Let's start with the table. It has 9 point defects in crystals that contain carbon, and the substitution energy and change in volume per atom for each come from calculations with HSE06 in the unnamed plane-wave code.

| crystal | crystal structure | defect | substitution energy (eV) | change in volume (%) |
|---|---|---|---|---|
| Zr5C3N2 | R-3m | Ti-doped, cell of 30 atoms | 0.6 | -1.3 |
| W2C | P-31m | Mo-doped, cell of 27 atoms | -0.2 | -0.1 |
| TaNb2SiC4 | P3m1 | B-doped, cell of 32 atoms | 0.6 | 0.7 |
| Sc2C | CdI2 type | Mg-doped, cell of 27 atoms | 1.0 | -0.3 |
| B13C2 | R-3m | N-doped, cell of 60 atoms | -0.3 | -0.7 |
| Ti3AlC | Pm-3m | Sn-doped, cell of 35 atoms | 0.1 | 0.6 |
| TaC | rock salt | Ag-doped, cell of 54 atoms | 6.0 | 0.7 |
| HfC | rock salt | Bi-doped, cell of 32 atoms | 8.5 | 1.7 |
| Nb2Si3C5 | P3m1 | Ge-doped, cell of 40 atoms | 3.1 | 2.6 |

So change in volume per atom and substitution energy tend to rise together, and a larger change in volume per atom generally means a higher substitution energy. If you compare Mo-doped W2C with Ti-doped Zr5C3N2, it goes against the trend. Mo-doped W2C has the larger change in volume per atom (-0.1 % against -1.3 %), and still its substitution energy (-0.2 eV) is lower than that of Ti-doped Zr5C3N2 (0.6 eV). Among these crystals, Bi-doped HfC has the highest substitution energy, 8.5 eV, while N-doped B13C2 has the lowest, -0.3 eV.

The defects are neutral, and their energies are for atoms exchanged with the pure elements.